Calculated distance to the site's neighbours, change in volume per atom and maximum gap near the Fermi level of germanium-doped crystals

Listed are 12 germanium-doped crystals with their distance to the site's neighbours, change in volume per atom and maximum gap near the Fermi level, as calculated by LDA in CP2K 2026.2.

```
crystal	crystal structure	defect	mean distance to neighbours (Å)	change in volume (%)	max. gap near the Fermi level (eV)
SnSe2O6	Pa-3	Ge-doped, cell of 36 atoms	1.873	-4.250	3.36
Sn2SeS3	P3m1	Ge-doped, cell of 24 atoms	2.504	-1.666	0.33
ScAlGa2N4	P-42m	Ge-doped, cell of 32 atoms	1.870	-1.040	2.62
GaS	P6_3/mmc	Ge-doped, −2.25% biaxial strain in the (0001) plane, cell of 32 atoms	2.388	-0.168	0.66
GaSe	R3m	Ge-doped, cell of 28 atoms	2.514	0.137	0.37
InAlSb2	R3m	Ge-doped, −1% biaxial strain in the (0001) plane, cell of 28 atoms	2.675	0.226	0.25
AlBiO3	R3c	Ge-doped, cell of 40 atoms	1.887	0.402	2.40
SiPbC2	P3m1	Ge-doped, cell of 48 atoms	2.043	0.473	0.36
Al4Sb2AsP	R3m	Ge-doped, cell of 32 atoms	2.437	0.557	0.67
ZnSiP2	I-42d	Ge-doped, cell of 32 atoms	2.299	0.576	1.16
Al5AsP4	R3m	Ge-doped, cell of 30 atoms	2.412	0.944	0.90
Al2GaBP4	Pmm2	Ge-doped, cell of 32 atoms	2.407	3.114	0.69
```

At the ends of the range of the distance to the site's neighbours stand Ge-doped InAlSb2 (2.675 Å) and Ge-doped ScAlGa2N4 (1.870 Å). A larger distance to the site's neighbours mostly goes with a smaller maximum gap near the Fermi level. The tendency does not hold for Ge-doped Al5AsP4 compared with Ge-doped SiPbC2. With distance to the site's neighbours values of 2.412 Å and 2.043 Å, their maximum gaps near the Fermi level are 0.90 eV and 0.36 eV, so the maximum gap near the Fermi level of Ge-doped Al5AsP4 is larger.